Computed density and Fermi velocity for a set of crystals that contain palladium

For 10 crystals that contain palladium, the density and Fermi velocity listed here were calculated with r2SCAN-L, using VASP.

| crystal | density (g/cm³) | mean Fermi velocity (×10⁵ m/s) |
|---|---|---|
| In2Pd (P4/mmm) | 8.5 | 9.823 |
| PdTe (NiAs type) | 8.8 | 5.352 |
| PdTe (wurtzite) | 7.3 | 5.087 |
| PdPt3 (Cmmm) | 18.5 | 3.043 |
| NiPdO2 (R-3m) | 7.6 | 2.981 |
| AuPd3 (Cmmm) | 13.4 | 2.588 |
| PdTe (zinc blende) | 7.1 | 6.909 |
| Pd3Sn (Fm-3m) | 11.1 | 8.245 |
| PdTe (rock salt) | 8.9 | 9.369 |
| NiCuPdSn (Pmmm) | 10.0 | 5.797 |

In this table the density and the Fermi velocity show no clear relation. Despite almost equal densities, 8.8 g/cm³ for PdTe (NiAs type) and 8.9 g/cm³ for PdTe (rock salt), the two differ clearly in Fermi velocity: 5.352 ×10⁵ m/s against 9.369 ×10⁵ m/s. At the top of the range in Fermi velocity stands In2Pd with 9.823 ×10⁵ m/s, while AuPd3, with 2.588 ×10⁵ m/s, sits at the bottom.